The table lists density of states near the Fermi level and surface energy for 9 films with (001) faces that contain silicon, calculated at the PBEsol level with VASP 6.6.1.

| crystal | crystal structure | film | DOS within 0.2 eV of the Fermi level (states/eV per atom) | surface energy (J/m²) |
|---|---|---|---|---|
| PtSi(001) | Pnma | 11.9 Å | 0.3 | 1.721 |
| Pt2SiGe(001) | P2_1 | 10.9 Å | 0.4 | 0.920 |
| TiNbSi4(001) | C2/m | 14.3 Å | 0.4 | 1.740 |
| TiSi2(001) | Cmcm | 7.1 Å | 0.5 | 1.878 |
| ReSi(001) | P2_13 | 9.5 Å | 0.6 | 2.693 |
| NiSi(001) | Pnma | 5.6 Å | 0.6 | 2.157 |
| MnSi(001) | P2_13 | 4.5 Å | 0.6 | 2.435 |
| CoReSi2(001) | P2_1 | 9.3 Å | 0.8 | 2.731 |
| Ru2Si(001) | Pnma | 7.4 Å | 1.0 | 2.702 |

In general, the surface energy is higher where the density of states near the Fermi level is higher. Pt2SiGe(001) and PtSi(001) go against this tendency: Pt2SiGe(001) has the higher density of states near the Fermi level (0.4 states/eV per atom against 0.3 states/eV per atom), yet its surface energy is lower (0.920 J/m² against 1.721 J/m²). CoReSi2(001) has the highest surface energy in the table (2.731 J/m²), and Pt2SiGe(001) has the lowest surface energy (0.920 J/m²).